Listed below are the volume per atom and degree of spin polarisation near the Fermi level of 6 crystals that contain silver. All values are calculated, with PBEsol as the method and VASP as the program.

\begin{tabular}{lrrr}
\hline
crystal & structure & volume per atom (Å³) & degree of spin polarisation (\%) \\
\hline
CrAgTe2 & P-3m1 & 22.77 & 61 \\
TlFeAg2S4 & I-4 & 22.17 & 11 \\
CoAg4PdSn2 & Pm & 16.63 & 32 \\
NiAgIr6 & P-6m2 & 14.04 & 11 \\
NiAgO2 & P6\_3/mmc & 11.10 & 61 \\
ScV2AgO6 & P4/mmm & 10.37 & 52 \\
\hline
\end{tabular}

Of the crystals in the table, CrAgTe2 has the largest volume per atom, at 22.77 Å³, and ScV2AgO6 the smallest, at 10.37 Å³. The values of volume per atom and degree of spin polarisation near the Fermi level do not appear to be related in any systematic way here.